For 8 crystals of three elements, the band gap and effective electron mass given here were obtained from revTPSS calculations carried out with VASP 6.6.1. The crystal structures used here had been relaxed beforehand with r2SCAN+rVV10. Unlike the other columns, the mean atomic mass is derived from the formula rather than calculated.

| crystal | mean atomic mass (u) | band gap (eV) | electron mass (mₑ) |
|---|---|---|---|
| Pb2SeS (P4/nmm) | 131.36 | 0.32 | 0.1 |
| MnH2O2 (P-3m1) | 17.79 | 0.54 | 0.4 |
| Ge2SeS (Pmn2_1) | 64.07 | 1.01 | 0.6 |
| CdH2O2 (P-3m1) | 29.28 | 1.74 | 0.3 |
| AlBN2 (Pmm2) | 16.45 | 2.71 | 0.5 |
| AlB2N3 (C2/m) | 15.10 | 2.98 | 0.5 |
| CaH2O2 (P-3m1) | 14.82 | 4.54 | 0.5 |
| MgH2O2 (P-3m1) | 11.66 | 4.76 | 0.4 |

The mean atomic mass and the band gap tend to move in opposite directions: where the mean atomic mass is higher, the band gap is mostly smaller. This is not without exceptions. Ge2SeS, whose mean atomic mass of 64.07 u is higher than that of MnH2O2 (17.79 u), has a band gap of 1.01 eV, which is larger than the 0.54 eV of MnH2O2.